Calculated minimum direct gap, mean nearest-neighbour distance and effective electron mass of crystals that contain phosphorus

For 9 crystals that contain phosphorus, the minimum direct gap, mean nearest-neighbour distance and effective electron mass given below were obtained from PBE calculations carried out in VASP. Of the quantities in the table, the mean atomic mass alone is fixed by the formula and is not a calculated result.

| crystal | structure | minimum direct gap (eV) | mean nearest-neighbour distance (Å) | electron mass (mₑ) | mean atomic mass (u) |
|---|---|---|---|---|---|
| Al2In3As3P2 | R3m | 0.3 | 2.518 | 0.04 | 69 |
| Al4PN3 | Pm | 0.5 | 1.959 | 0.24 | 23 |
| GaB2P3 | I-4m2 | 0.5 | 2.066 | 0.34 | 31 |
| AlIn4AsP4 | Imm2 | 0.6 | 2.538 | 0.06 | 69 |
| GaIn2P3 | Cc | 0.8 | 2.447 | 0.06 | 65 |
| Li2ZnCdP2 | R3m | 0.9 | 2.519 | 0.10 | 42 |
| AlIn3P4 | P3m1 | 0.9 | 2.499 | 0.09 | 62 |
| PBrF4 | P4/nmm | 2.1 | 1.802 | 0.58 | 31 |
| Ga3PO7 | R3m | 3.1 | 1.733 | 0.33 | 32 |

Mean atomic mass and mean nearest-neighbour distance are positively correlated in this set: crystals whose mean atomic mass is higher mostly have a larger mean nearest-neighbour distance. GaIn2P3 and Li2ZnCdP2 run counter to this tendency. With 65 u, GaIn2P3 has a higher mean atomic mass than Li2ZnCdP2 with 42 u, but a smaller mean nearest-neighbour distance: 2.447 Å compared with 2.519 Å. The largest mean nearest-neighbour distance in the table belongs to AlIn4AsP4 (2.538 Å), the smallest mean nearest-neighbour distance to Ga3PO7 (1.733 Å).